Data brief: band gap, transverse speed of sound, Poisson's ratio and elastic constant C12 of crystals of three elements

Each row is one of 7 crystals of three elements. The columns give band gap, transverse speed of sound, Poisson's ratio and elastic constant C12. Every value was calculated with LDA, using VASP 6.6.1.

| crystal | band gap (eV) | transverse speed of sound (km/s) | Poisson's ratio | C12 (GPa) |
|---|---|---|---|---|
| TiWO4 (I-4m2) | 0.00 | 3.89 | 0.2638 | 101 |
| In4As3P (P-43m) | 0.00 | 2.26 | 0.3028 | 50 |
| GaAgTe2 (I-42d) | 0.28 | 1.79 | 0.3381 | 47 |
| InCuO2 (P6_3/mmc) | 0.52 | 2.43 | 0.3790 | 85 |
| K2TeCl6 (Fm-3m) | 2.13 | 1.82 | 0.3144 | 18 |
| InPS4 (I-4) | 2.16 | 2.07 | 0.2798 | 10 |
| LiTaO3 (cubic perovskite) | 2.26 | 4.12 | 0.2842 | 76 |

Sorting by transverse speed of sound roughly sorts by elastic constant C12 too. The crystals with a higher transverse speed of sound mostly show a higher elastic constant C12. InPS4 goes against this trend. Its transverse speed of sound is higher than that of GaAgTe2, 2.07 km/s against 1.79 km/s. Yet its elastic constant C12 is lower, 10 GPa against 47 GPa. A mean elastic constant C12 of 87 GPa holds for the 3 crystals that contain oxygen. The remaining ones average 31 GPa. For elastic constant C12, TiWO4 leads with 101 GPa. InPS4 comes last with 10 GPa.